# Films with (110) faces that contain oxygen: minimum direct gap and surface energy

The minimum direct gap and surface energy of 9 films with (110) faces that contain oxygen fill the table below. None of these numbers is measured. Quantum ESPRESSO computes them all with PBEsol.

```
crystal         crystal structure    film  minimum direct gap (eV)  surface energy (J/m²)
ScPO4(110)               I4_1/amd   4.7 Å                    4.247                   0.87
NbGaO4(110)                  C2/m   3.6 Å                    3.546                   0.71
Ta2O5(110)                   Cmmm   7.4 Å                    3.492                   0.67
ZrTiO4(110)                  C2/m  10.9 Å                    3.213                   0.65
Ba2CaMoO6(110)              Fm-3m   8.9 Å                    1.921                   0.97
GaAgO2(110)                 I-42d   3.6 Å                    1.883                   0.52
RbAuO(110)                 I4/mmm   7.0 Å                    1.529                   0.20
ZnO(110)              zinc blende   9.7 Å                    1.144                   1.03
TaRhO4(110)                I4_1md   9.5 Å                    0.482                   1.48
```

Between TaRhO4(110), at 0.482 eV, and ScPO4(110), at 4.247 eV, lie the minimum direct gaps of all the other crystals. In these crystals, the surface energy does not follow the minimum direct gap in any clear way.